The table below lists the maximum shift of a host atom and outward shift of the neighbours of 13 point defects in crystals that contain gallium, as calculated with PBEsol in VASP.

```
crystal     crystal structure                                                                        defect  max. shift of a host atom (Å)  mean outward shift of neighbours (Å)
GaBP2                    P3m1                                                   B vacancy, cell of 35 atoms                           1.77                                 -0.32
Ga2AsN                   P3m1                                                   N vacancy, cell of 35 atoms                           1.57                                 -0.23
GaIn2AsP2                P3m1                           P vacancy (next to 3 Ga and 1 In), cell of 23 atoms                           1.08                                 -0.21
AlGaInAs3                P3m1                          As vacancy (next to 1 Al and 3 Ga), cell of 23 atoms                           0.59                                 -0.19
AlGaIn3As5                R3m                          As vacancy (next to 1 Al and 3 In), cell of 29 atoms                           0.46                                 -0.35
GaAs              zinc blende                                                  Ga vacancy, cell of 31 atoms                           0.28                                 -0.28
Al2GaSbAs2               P3m1                                           Sb-on-Ga antisite, cell of 24 atoms                           0.24                                  0.23
Ga4As3P                    Cm                                    Ga vacancy (site 2 of 4), cell of 31 atoms                           0.24                                 -0.22
LuMgGa3In3              P-4m2                                                  Mg vacancy, cell of 31 atoms                           0.22                                 -0.08
GaInSb2                  P3m1                                           Sb-on-In antisite, cell of 36 atoms                           0.16                                  0.12
GaIn2Sb2As             Pmn2_1                                           Sb-on-As antisite, cell of 24 atoms                           0.16                                  0.13
ScAl2GaO6                  R3                                           Al-on-Ga antisite, cell of 40 atoms                           0.07                                 -0.06
AlGaAu                  I-4m2  Al-on-Ga antisite, +4.5% biaxial strain in the (001) plane, cell of 24 atoms                           0.03                                 -0.01
```

When the crystals are compared in pairs, the one with the larger outward shift of the neighbours usually has the smaller maximum shift of a host atom. This does not hold for the Sb-on-Ga antisite in Al2GaSbAs2 compared with the Al-on-Ga antisite in ScAl2GaO6. With a larger outward shift of the neighbours, 0.23 Å versus -0.06 Å, the Sb-on-Ga antisite in Al2GaSbAs2 nonetheless has a larger maximum shift of a host atom, 0.24 Å versus 0.07 Å.

A mean outward shift of the neighbours of 0.16 Å is obtained for the 3 crystals that contain antimony, compared with -0.20 Å for the others. Of the crystals listed, the Sb-on-Ga antisite in Al2GaSbAs2 has the largest outward shift of the neighbours, 0.23 Å, and the As vacancy in AlGaIn3As5 has the smallest outward shift of the neighbours, -0.35 Å.